Crystals of space group C2/m that contain silicon: band gap and lattice parameter a

The table lists the band gap and lattice parameter a of 11 crystals of space group C2/m that contain silicon, calculated with vdW-DF-C09 in SIESTA. The mean atomic mass is fixed by the formula and does not depend on the calculations.

| crystal | band gap (eV) | mean atomic mass (u) | a (Å) |
|---|---|---|---|
| Si3GeO8 | 3.377 | 23.74 | 8.4944 |
| ZrSi3O8 | 2.932 | 25.29 | 8.5470 |
| Si3SnO8 | 2.815 | 27.58 | 8.5749 |
| Si3CO8 | 2.745 | 18.69 | 8.5284 |
| TiSi3O8 | 1.664 | 21.68 | 8.5514 |
| Hf2SiGeO8 | 1.366 | 48.81 | 9.1701 |
| Zr2SiGeO8 | 1.103 | 34.26 | 9.2150 |
| SiGeSn2O8 | 0.891 | 38.84 | 9.0642 |
| SiGePb2O8 | 0.336 | 53.59 | 9.2343 |
| CoNi3Si8 | 0.000 | 38.31 | 12.6600 |
| BaSi2 | 0.000 | 64.50 | 12.1927 |

On the whole, the band gap falls as the lattice parameter a rises. For ZrSi3O8 and Si3CO8 the order is different: ZrSi3O8 has the larger lattice parameter a (8.5470 Å versus 8.5284 Å), while its band gap (2.932 eV) is larger than that of Si3CO8 (2.745 eV). Si3GeO8 and TiSi3O8 have nearly the same lattice parameter a (8.4944 Å and 8.5514 Å) but clearly different band gap: 3.377 eV against 1.664 eV.